In the table I have put together the lattice parameter c, density and mean nearest-neighbour distance of 12 crystals of space group Pmm2 that contain phosphorus. I calculated every value myself in GPAW at the r2SCAN+D3(BJ) level.

| crystal | c (Å) | density (g/cm³) | mean nearest-neighbour distance (Å) |
|---|---|---|---|
| Ca3BiP | 7.085 | 3.4 | 2.927 |
| AlInAsP | 5.765 | 4.3 | 2.445 |
| Ca3SbP | 7.046 | 2.7 | 2.917 |
| Al5GaAs3P3 | 5.551 | 3.4 | 2.392 |
| AlGaSbP | 5.796 | 4.3 | 2.458 |
| AlB7P8 | 5.763 | 2.1 | 1.884 |
| InB7P8 | 5.871 | 2.6 | 1.898 |
| AlB3PN3 | 5.010 | 2.4 | 1.541 |
| GaTlAsP | 5.883 | 6.4 | 2.467 |
| Ca3AsP | 6.897 | 2.4 | 2.889 |
| Al4As3P | 5.600 | 3.4 | 2.409 |
| InB3PN3 | 5.297 | 3.7 | 1.576 |

- Crystals with a larger lattice parameter c mostly have a larger mean nearest-neighbour distance as well, though this is a tendency and not a strict rule.
- An example that breaks the pattern is AlB7P8 compared with Al5GaAs3P3. Its lattice parameter c (5.763 Å) is larger than that of Al5GaAs3P3 (5.551 Å), and still its mean nearest-neighbour distance (1.884 Å) is smaller than the 2.392 Å of Al5GaAs3P3.
- The 3 crystals that contain calcium have a mean lattice parameter c of 7.009 Å, while the others have a mean of 5.615 Å.